**Computed maximum gap near the Fermi level and maximum atomic spin moment for point defects in crystals that contain oxygen**

The table below holds the maximum gap near the Fermi level and maximum atomic spin moment of 10 point defects in crystals that contain oxygen, obtained from PBEsol calculations performed in ABINIT 10.8.3. Prior relaxation of the structures used PBE.

| crystal | crystal structure | defect | max. gap near the Fermi level (eV) | max. spin moment of an atom (μB) |
|---|---|---|---|---|
| ScPO4 | I-4 | Pb-doped, cell of 24 atoms | 4.067 | 0.160 |
| LiAlO2 | P4_12_12 | 12.5% N | 2.965 | 0.683 |
| LiNbO3 | R-3 | Nb vacancy, cell of 39 atoms | 2.642 | 0.758 |
| Si2GeO6 | C2 | 16.7% N | 2.915 | 0.726 |
| HfSi3O8 | P2/m | 12.5% N | 0.795 | 0.365 |
| Ta2O5 | Cmmm | 20% N | 0.545 | 0.640 |
| SiO2 | I4_1/amd | 25% N | 4.231 | 0.394 |
| NbPO5 | P4/nmm | P vacancy, cell of 27 atoms | 2.179 | 0.861 |
| ZrO2 | P2_1/c | 25% Nb | 2.907 | 0.493 |
| MgSiO3 | C2/m | Ag-doped, cell of 30 atoms | 2.384 | 0.400 |

The maximum gap near the Fermi level spans from 0.545 eV for Ta2O5 with 20% N to 4.231 eV for SiO2 with 25% N. No consistent trend connects the maximum atomic spin moment with the maximum gap near the Fermi level here.